This table holds calculated values of densities of states near the Fermi level for 6 crystals that contain copper. The calculations used LDA and were run in GPAW. Before these calculations, all structures were relaxed with a different method, r2SCAN+rVV10. Unlike the other columns, the mean atomic mass comes from the formula and not from the calculations.

| crystal | mean atomic mass (u) | DOS within 0.2 eV of the Fermi level (states/eV per atom) |
|---|---|---|
| CuO (Cmce) | 39.77 | 0.784 |
| CuSe (P4/nmm) | 71.26 | 0.679 |
| CuO (P4/nmm) | 39.77 | 0.474 |
| CuSnO2 (P4mm) | 53.56 | 0.458 |
| GaCuO2 (P4mm) | 41.32 | 0.319 |
| MgCdCu2O4 (P4mm) | 40.98 | 0.274 |

Across the table, the mean atomic mass and the density of states near the Fermi level vary without a clear connection.